Surface energy and ionisation energy of films that contain indium

The 6 films that contain indium in this table are compared by surface energy and ionisation energy. The calculations used PBE+D3(BJ) and were run in SIESTA.

| crystal | crystal structure | film | surface energy (J/m²) | ionisation energy (eV) |
|---|---|---|---|---|
| AlInBiSb(11-20) | R3m | 6.9 Å | 0.591 | 4.312 |
| In2AsP(11-20) | R3m | 6.4 Å | 0.773 | 4.884 |
| GaInO3(0001) | R-3 | 9.4 Å | 1.355 | 6.530 |
| In2CuPS2(100) | I-4m2 | 4.0 Å | 0.636 | 4.925 |
| InP(110) | zinc blende | 8.3 Å | 0.819 | 5.074 |
| GaInSb2(11-20) | P3m1 | 4.5 Å | 0.488 | 4.903 |

Of the crystals listed, GaInO3(0001) has the highest ionisation energy, 6.530 eV, and AlInBiSb(11-20) has the lowest, 4.312 eV. With some exceptions, the crystals with higher surface energies are also those with higher ionisation energies. Compare AlInBiSb(11-20) (surface energy 0.591 J/m², ionisation energy 4.312 eV) with GaInSb2(11-20) (surface energy 0.488 J/m², ionisation energy 4.903 eV). The surface energy is higher for AlInBiSb(11-20), but the ionisation energy is lower, contrary to the tendency.